The following table gathers 13 tin-doped crystals, together with their substitution energy, distance to the site's neighbours and change in volume per atom as calculated at the PET-OMat-S+D3(BJ) level in UPET.

| crystal | crystal structure | defect | substitution energy (eV) | mean distance to neighbours (Å) | change in volume (%) |
|---|---|---|---|---|---|
| Al2CS | P3m1 | Sn-doped, cell of 36 atoms | 2.8 | 2.10 | 1.4 |
| InB3Sb2P2 | R3m | Sn-doped, cell of 32 atoms | 0.2 | 2.44 | 0.0 |
| Na3Sb | Cmcm | Sn-doped, −1.2% biaxial strain in the (11-20) plane, cell of 32 atoms | 1.4 | 3.24 | 0.3 |
| AlGa4As5 | I-4 | Sn-doped, cell of 40 atoms | 1.0 | 2.62 | 1.4 |
| LaAlO3 | R-3c | Sn-doped, cell of 40 atoms | 5.4 | 2.03 | 3.3 |
| PbO2 | Pa-3 | Sn-doped, cell of 48 atoms | -2.3 | 2.11 | -1.0 |
| GeC7 | P-43m | Sn-doped, cell of 64 atoms | 5.0 | 1.94 | 1.4 |
| In5BP2N4 | P3m1 | Sn-doped, cell of 36 atoms | 0.4 | 2.13 | 0.4 |
| CdTe | wurtzite | Sn-doped, cell of 36 atoms | 2.4 | 2.78 | 0.3 |
| In6SbAs2P3 | P3m1 | Sn-doped, cell of 36 atoms | 1.2 | 2.75 | 1.3 |
| Ga2InAs3 | P3m1 | Sn-doped, cell of 36 atoms | 1.4 | 2.69 | 1.2 |
| SbBr3 | R-3 | Sn-doped, cell of 32 atoms | -0.1 | 2.94 | 0.7 |
| LuAl2BiO6 | R3 | Sn-doped, cell of 40 atoms | 0.5 | 2.30 | -0.3 |

Crystals with a higher substitution energy tend to have a larger change in volume per atom as well. Contrary to this tendency, Sn-doped CdTe has a higher substitution energy than Sn-doped AlGa4As5 (2.4 eV against 1.0 eV), while its change in volume per atom is smaller (0.3 % against 1.4 %). The substitution energy is highest for Sn-doped LaAlO3, at 5.4 eV, and lowest for Sn-doped PbO2, at -2.3 eV.

In what follows the defects are neutral, and the energies assume that atoms are exchanged with the pure elements.